Table of band gaps for crystals of space group P6_3mc that contain nitrogen

This page collects calculated band gaps for 6 crystals of space group P6_3mc that contain nitrogen. The calculations used r2SCAN in VASP. The geometries come from an earlier relaxation with PBE. The mean atomic mass is not a calculated result. It follows from the formula.

| crystal | mean atomic mass (u) | band gap (eV) |
|---|---|---|
| GaIn3N4 | 58.78 | 0.329 |
| AlNO4 | 17.50 | 4.907 |
| MoN | 54.98 | 0.000 |
| GaAl3N4 | 25.84 | 3.966 |
| H4NF | 6.17 | 6.535 |
| Ti2V2AlN3 | 33.33 | 0.000 |

A higher mean atomic mass mostly goes with a smaller band gap here. GaIn3N4 and Ti2V2AlN3 go against this tendency. GaIn3N4 has the higher mean atomic mass (58.78 u against 33.33 u), but its band gap is larger (0.329 eV against 0.000 eV).